# Gallium-doped crystals and their change in volume per atom and substitution energy

Below you'll find change in volume per atom and substitution energy for 11 gallium-doped crystals. These are calculated values. I used VASP 6.6.1 with r2SCAN.

| crystal | crystal structure | defect | change in volume (%) | substitution energy (eV) |
|---|---|---|---|---|
| AuPt3 | Cmmm | Ga-doped, cell of 32 atoms | -0.663 | -2.0 |
| InN | wurtzite | Ga-doped, cell of 36 atoms | -1.666 | -0.8 |
| SiGe7 | Amm2 | Ga-doped, cell of 32 atoms | -0.060 | 0.1 |
| CdSnAs2 | I-42d | Ga-doped, cell of 32 atoms | -1.663 | 0.1 |
| FeSi | CsCl type | Ga-doped, cell of 32 atoms | 0.521 | 0.5 |
| Si | R-3 | Ga-doped, cell of 32 atoms | 0.042 | 0.6 |
| Al3Pt2 | P-3m1 | Ga-doped, cell of 45 atoms | 0.108 | 0.8 |
| Zn3Si2GeN6 | P31m | Ga-doped, cell of 36 atoms | 0.860 | 1.2 |
| Mg2AlIN2 | I-4m2 | Ga-doped, cell of 30 atoms | 0.136 | 2.7 |
| VB2 | P6/mmm | Ga-doped, cell of 24 atoms | 5.840 | 4.3 |
| B2PN | R3m | Ga-doped, cell of 52 atoms | 2.896 | 4.5 |

If you sort by substitution energy, the change in volume per atom mostly rises along with it. A higher substitution energy tends to mean a larger change in volume per atom. Ga-doped Al3Pt2 and Ga-doped FeSi go against this. Ga-doped Al3Pt2 has the higher substitution energy of the two (0.8 eV against 0.5 eV), but its change in volume per atom is smaller: 0.108 % against 0.521 %. The energies are for neutral defects, with atoms exchanged with the pure elements.